### Volume per atom, band gap and density computed for crystals of three elements

We used VASP with PBEsol to calculate the volume per atom, band gap and density of 9 crystals of three elements, and the table summarizes what came out. Unlike the other columns, the mean atomic mass comes straight from the chemical formula and was not calculated.

```
crystal          structure  volume per atom (Å³)  mean atomic mass (u)  band gap (eV)  density (g/cm³)
GeSb4Te7             P-3m1                 30.53                 121.1           0.03            6.585
Ga8Sb5P3             I-4m2                 25.16                  78.7           0.00            5.195
SiGe2Sn              P-4m2                 24.61                  73.0           0.00            4.927
HCBr3                 P6_3                 24.40                  50.5           3.72            3.439
Sn4SeS3               P2_1                 24.02                  81.2           0.64            5.617
AlGa3P4               Pmm2                 20.16                  45.0           1.47            3.707
NaVS3     cubic perovskite                 19.03                  34.0           0.00            2.969
ScGa3P4               Cmmm                 17.07                  47.3           0.00            4.597
ScAl2N3             Cmc2_1                 11.48                  23.5           2.86            3.398
```

Sorting the crystals by band gap gives no clear ordering of the density.